Listed: mean nearest-neighbour distance, density and formation energy of 9 crystals that contain aluminium, computed with PET-MAD-S 1.6 in UPET. It is not shown by calculations of this kind that all these crystals can be made. Some have only been described on paper.

```
crystal        structure  mean nearest-neighbour distance (Å)  density (g/cm³)  formation energy (eV/atom)
Al2InN3            P-3m1                               2.0957              6.0                      -0.838
Al2AgAuS4            I-4                               2.3334              4.8                      -0.830
AlGa4As5            Imm2                               2.4548              4.9                      -0.477
Al2GaInSbAs5          Cm                               2.4950              4.8                      -0.281
AlIn5As6           P-4m2                               2.5993              5.3                      -0.410
Al3Ga2Sb5           Imm2                               2.6654              4.7                      -0.251
Al2SbP            P4/mmm                               2.7160              4.3                      -0.014
AlGaIn4Sb6            Cm                               2.7540              5.4                      -0.229
ZnAl3         Cu3Au type                               2.8195              3.8                       0.032
```

A tendency is seen: as the formation energy rises, the mean nearest-neighbour distance mostly rises with it. The trend is not followed by Al2GaInSbAs5 and AlIn5As6. The formation energy of Al2GaInSbAs5 is higher (-0.281 eV/atom, against -0.410 eV/atom for AlIn5As6), while the mean nearest-neighbour distance of Al2GaInSbAs5, at 2.4950 Å, is smaller than the 2.5993 Å of AlIn5As6. The mean nearest-neighbour distance ranges from 2.0957 Å for Al2InN3 to 2.8195 Å for ZnAl3.